This table covers 8 crystals of two elements. Listed are mean nearest-neighbour distance, Fermi velocity and density of states near the Fermi level, calculated at the PBEsol level with SIESTA.

```
crystal              mean nearest-neighbour distance (Å)  mean Fermi velocity (×10⁵ m/s)  DOS within 0.2 eV of the Fermi level (states/eV per atom)
LuAu (CsCl type)                                  2.9955                            7.37                                                      0.464
NbSi (Cmmm)                                       2.5893                            7.20                                                      0.516
RhBi (NiAs type)                                  2.7877                            6.05                                                      0.646
HfMo (Cmmm)                                       2.7614                            5.55                                                      1.027
Co2Pd (CdI2 type)                                 2.4610                            3.86                                                      0.823
CoAg (R-3m)                                       2.6809                            3.22                                                      1.103
HgO (rock salt)                                   2.4173                            3.11                                                      0.372
V2Ni (antifluorite)                               2.3903                            2.46                                                      1.815
```

Mean nearest-neighbour distance generally follows Fermi velocity: crystals whose Fermi velocity is higher mostly have a larger mean nearest-neighbour distance. NbSi and HfMo do not fit this pattern. Fermi velocity is higher for NbSi (7.20 ×10⁵ m/s against 5.55 ×10⁵ m/s), while its mean nearest-neighbour distance is smaller (2.5893 Å against 2.7614 Å). Of all entries, LuAu shows the largest mean nearest-neighbour distance and V2Ni the smallest: 2.9955 Å against 2.3903 Å.